Crystals of space group Im-3: calculated density and lattice parameter a

We calculated the density and lattice parameter a of 9 crystals of space group Im-3 with PBEsol, using VASP 6.6.1, and the results are collected in the following table. The mean atomic mass is not a calculated quantity but follows directly from the chemical formula.

```
crystal      density (g/cm³)   a (Å)  mean atomic mass (u)
SrFe7O12                 6.1  7.1395                 33.53
Ga12Mo                   7.2  7.5346                 71.74
TaAl12                   3.8  7.6130                 38.83
Ag12W                   11.0  7.6469                113.71
NiP3                     4.3  7.7384                 37.90
Hf4Cd3SnO12              8.9  7.9716                 68.09
NiAs3                    6.6  8.2877                 70.86
IrAs3                    9.0  8.4940                104.25
NiSb3                    7.4  9.1132                105.99
```

The density is highest for Ag12W (11.0 g/cm³) and lowest for TaAl12 (3.8 g/cm³). The data suggest that the density is generally higher in crystals whose mean atomic mass is higher. An exception is Ga12Mo: its mean atomic mass (71.74 u) is higher than that of Hf4Cd3SnO12 (68.09 u), yet its density (7.2 g/cm³) is lower than that of Hf4Cd3SnO12 (8.9 g/cm³). Density equals the mean atomic mass divided by the volume per atom. For Ga12Mo, the heavier atoms are outweighed by a volume per atom of 16.452 Å³, compared with 12.664 Å³ for Hf4Cd3SnO12, and Ga12Mo is therefore the less dense crystal. TaAl12 and SrFe7O12 likewise do not follow the tendency. With 38.83 u, the mean atomic mass of TaAl12 is higher than the 33.53 u of SrFe7O12, but its density (3.8 g/cm³) is lower than that of SrFe7O12 (6.1 g/cm³). Each atom of TaAl12 occupies more volume than in SrFe7O12 (16.970 Å³ against 9.098 Å³). This is the whole reason why TaAl12 is the less dense of the two despite its heavier atoms, since density is the mean atomic mass divided by the volume per atom. Along the series NiP3 4.3 g/cm³, NiAs3 6.6 g/cm³, NiSb3 7.4 g/cm³, in which a single element is replaced by its heavier congener, the density rises monotonically.